### Calculated volume per atom, band gap and density of states near the Fermi level of crystals of three elements

The table below lists the volume per atom, band gap and density of states near the Fermi level of 8 crystals of three elements. All values were calculated with r2SCAN in the unnamed code.

```
crystal   structure  volume per atom (Å³)  band gap (eV)  DOS within 0.2 eV of the Fermi level (states/eV per atom)
Al2SbAs      P4/mmm                  21.0            0.0                                                      0.498
ZrMoN2        P-6m2                  10.9            0.0                                                      0.397
Al4CuW       I4/mmm                  17.6            0.0                                                      0.136
TiVAs        P4/nmm                  16.0            0.0                                                      0.555
KCu4S3       P4/mmm                  17.3            0.0                                                      0.488
Ti3MoSi4       Pmm2                  14.7            0.0                                                      0.447
Al3RhRu2     P4/mmm                  13.2            0.0                                                      0.571
ThOsSi3        I4mm                  17.9            0.0                                                      0.321
```

If you compare the density of states near the Fermi level with the volume per atom, no clear pattern shows up in this table. The largest volume per atom belongs to Al2SbAs (21.0 Å³), and the smallest to ZrMoN2 (10.9 Å³).